### Calculated density of states near the Fermi level and work function for films with (010) faces

In this exercise we look at 12 films with (010) faces. For each one, the density of states near the Fermi level and work function were calculated with PBE, using Quantum ESPRESSO 7.5.

```
crystal	crystal structure	film	DOS within 0.2 eV of the Fermi level (states/eV per atom)	work function (eV)
ZrNi(010)	Cmcm	20.0 Å	0.867	3.611
ZrHfSi2(010)	P2_1/m	5.7 Å	0.403	3.764
Ti2Pt2Si3Ge(010)	–	9 Å, Ge at the surface	0.610	4.554
TiSi2(010)	–	10 Å, Si at the surface	0.543	4.614
HfTiVN3(010)	Imm2	4.4 Å	0.484	2.849
W3Mo2(010)	Fmmm	6.8 Å	0.920	4.796
NiSi(010)	Pmmn	14.7 Å	0.329	4.800
HfNbC2(010)	Pmmn	9.1 Å	0.231	3.684
Ti5Si8Ge2(010)	–	10 Å, Ge at the surface	0.522	4.574
HfWO4(010)	Cmmm	14.0 Å	0.740	3.550
TiVSi4(010)	Amm2	7.0 Å	0.541	4.505
CoNiSiGe(010)	Pmn2_1	5.3 Å	1.069	4.704
```

In this set of crystals, knowing the density of states near the Fermi level tells us little about the work function.